**Films with (010) faces: surface energy and mean nearest-neighbour distance**

This entry collects the surface energy and mean nearest-neighbour distance of 12 films with (010) faces. All values come from SevenNet-l3i5 calculations run in SevenNet.

```
crystal          crystal structure    film  surface energy (J/m²)  mean nearest-neighbour distance (Å)
NiPtSi2(010)                Pmc2_1  17.6 Å                   1.83                               2.3189
NiRuSiGe(010)               Pmn2_1   5.5 Å                   1.70                               2.3972
Zr2NbCN2(010)                 Imm2   4.5 Å                   1.40                               2.1629
NiRuGe2(010)                Pmn2_1   5.7 Å                   1.71                               2.4306
Co5NiRu(010)                    Cm   3.8 Å                   2.45                               2.2699
NbV(010)                      Cmmm   9.3 Å                   1.71                               2.6239
K4HfCS6(010)                  Imm2  11.3 Å                   0.20                               2.4003
Li2PdO2(010)                  Immm   3.8 Å                   0.59                               1.9534
Sc2Se3(010)                   Pnma   3.8 Å                   0.26                               2.6005
Na2LiRh3O6(010)               C2/m   4.7 Å                   1.39                               2.0962
MgBe3O4(010)                    Cm   7.1 Å                   0.77                               1.6346
CaZrCo4Si4(010)               C2/m   3.8 Å                   1.86                               2.3317
```

The highest surface energy in the set belongs to Co5NiRu(010) (2.45 J/m²), and the lowest belongs to K4HfCS6(010) (0.20 J/m²). Whatever the surface energy, the mean nearest-neighbour distance varies without any evident dependence on it in this set. Averaged over the 4 crystals that contain nickel, the surface energy is 1.92 J/m², against 1.02 J/m² for the rest.